This table covers 14 crystals of three elements. It shows density of states near the Fermi level and maximum atomic spin moment. Each value is a PBE result from CP2K. All structures come from an earlier relaxation with PBE+D3(BJ).

```
crystal          DOS within 0.2 eV of the Fermi level (states/eV per atom)  max. spin moment of an atom (μB)
VCrS4 (P2/m)                                                         0.551                              2.39
VSnSe4 (P-3m1)                                                       0.444                              1.67
VPtS4 (P2/m)                                                         0.439                              1.50
HfVS4 (C2/m)                                                         0.445                              1.28
VBiTe4 (P-6m2)                                                       0.537                              1.23
VTeSe (R3m)                                                          0.344                              1.14
NiRhCl6 (C2)                                                         0.642                              0.99
VWS4 (R3m)                                                           0.292                              0.90
V3Se2S4 (P-3m1)                                                      0.552                              0.74
Re2Te3Se (P3m1)                                                      0.890                              0.53
OsI2Br2 (Cmmm)                                                       0.932                              0.38
NbReS4 (P-6m2)                                                       0.706                              0.18
Hf2MoS6 (C2/m)                                                       0.569                              0.00
TaFeS4 (P3m1)                                                        1.097                              0.00
```

The highest density of states near the Fermi level belongs to TaFeS4 (1.097 states/eV per atom). The lowest density of states near the Fermi level belongs to VWS4 (0.292 states/eV per atom). In most cases, the maximum atomic spin moment is smaller when the density of states near the Fermi level is higher. This is a tendency, not a law. Not every crystal fits. VCrS4 has a higher density of states near the Fermi level than VWS4 (0.551 states/eV per atom against 0.292 states/eV per atom), but a larger maximum atomic spin moment (2.39 μB against 0.90 μB).